Calculated elastic constant C33 and volume per atom of 10 crystals of space group P6_3/mmc are given below. Method: MACE-MPA-0. Program: MACE 0.3.16.

```
crystal   C33 (GPa)  volume per atom (Å³)
EuPdSb           47                25.453
GdZnTl           76                23.484
Li2AuP           80                15.618
MgAlAu2         132                18.237
Zn2In2O5        202                13.515
MgNb2           279                18.347
Nb2BAs          319                14.819
PdIrGe          350                14.659
Ti4Al3C6        365                10.757
TaC             623                13.124
```

Volume per atom ranges from 10.757 Å³ for Ti4Al3C6 to 25.453 Å³ for EuPdSb. As a tendency, elastic constant C33 is lower in crystals whose volume per atom is larger. Against the tendency: volume per atom 18.347 Å³ for MgNb2 and 15.618 Å³ for Li2AuP, elastic constant C33 279 GPa and 80 GPa. The elastic constant C33 of MgNb2 is thus higher despite its larger volume per atom.